Results for crystals that contain mercury: mean nearest-neighbour distance and formation energy

Below are calculated values of the mean nearest-neighbour distance and formation energy for 8 crystals that contain mercury. The method is PBE, and the program is Quantum ESPRESSO 7.5. The mean atomic mass depends only on the formula, not on the calculations.

```
crystal             mean nearest-neighbour distance (Å)  formation energy (eV/atom)  mean atomic mass (u)
Mg2HgO3 (Immm)                                    2.124                      -1.713                  49.5
AlInHgO4 (R3m)                                    2.019                      -1.578                  58.1
Zn3HgO4 (P3m1)                                    2.018                      -1.062                  57.6
Hg2Os2O7 (Fd-3m)                                  2.027                      -0.741                  81.2
Al3Ni12Hg (P4/mmm)                                2.516                      -0.273                  61.6
HgTe (P3_121)                                     2.745                      -0.096                 164.1
AgHgO (P4/mmm)                                    2.292                       0.089                 108.2
TaHg3 (Cu3Au type)                                3.065                       0.443                 195.7
```

The mean nearest-neighbour distance of TaHg3 is 3.065 Å, the largest in the table. The mean nearest-neighbour distance of Zn3HgO4 is 2.018 Å, the smallest. Most crystals with a higher formation energy also have a larger mean nearest-neighbour distance. The rule is not strict. Zn3HgO4 and Mg2HgO3 go against this tendency. The formation energy of Zn3HgO4 is higher, -1.062 eV/atom against -1.713 eV/atom. Yet its mean nearest-neighbour distance is smaller, 2.018 Å against 2.124 Å.